### The minimum direct gaps of crystals that contain iodine

Below you will find 14 crystals that contain iodine. Their minimum direct gaps were calculated with HSE06@PBE, and GPAW was the program used. Before these calculations, the crystal structures had been relaxed with PBEsol. The column with the mean atomic mass is worked out from the formula and is not an output of the calculations. Keep in mind that these calculations say nothing about whether every crystal here can actually be made. Some are known only on paper.

| crystal | structure | minimum direct gap (eV) | mean atomic mass (u) |
|---|---|---|---|
| KIO4 | I4_1/a | 4.113 | 38.3 |
| MgInS2I | P2/m | 2.177 | 66.0 |
| NaSr2AsI2 | P-6m2 | 1.563 | 87.8 |
| LaIO | P4/nmm | 5.128 | 93.9 |
| CsSr2AsI2 | P-6m2 | 1.275 | 106.1 |
| CaHgAsI | Pmm2 | 2.132 | 110.6 |
| Na2SnPbI6 | P4/mmm | 0.945 | 113.3 |
| Mg2InTlI8 | Cmmm | 1.146 | 115.3 |
| CsCdI2Br | Pmmm | 2.258 | 115.8 |
| CsSrI3 | Cm | 4.885 | 120.2 |
| Cs2ZrI6 | Fm-3m | 2.919 | 124.3 |
| Cs5RbI6 | P-3m1 | 4.903 | 126.0 |
| CsI | CsCl type | 5.021 | 129.9 |
| CsPbI2Br | P4/mmm | 1.629 | 134.8 |

Looking down the column, LaIO has the largest minimum direct gap in the table (5.128 eV), while Na2SnPbI6 has the smallest (0.945 eV). Comparing minimum direct gap and mean atomic mass in this table, no clear relation between the two appears. Of the crystals listed, 3 contain arsenic. Their mean minimum direct gap is 1.657 eV, while the others have a mean of 3.193 eV.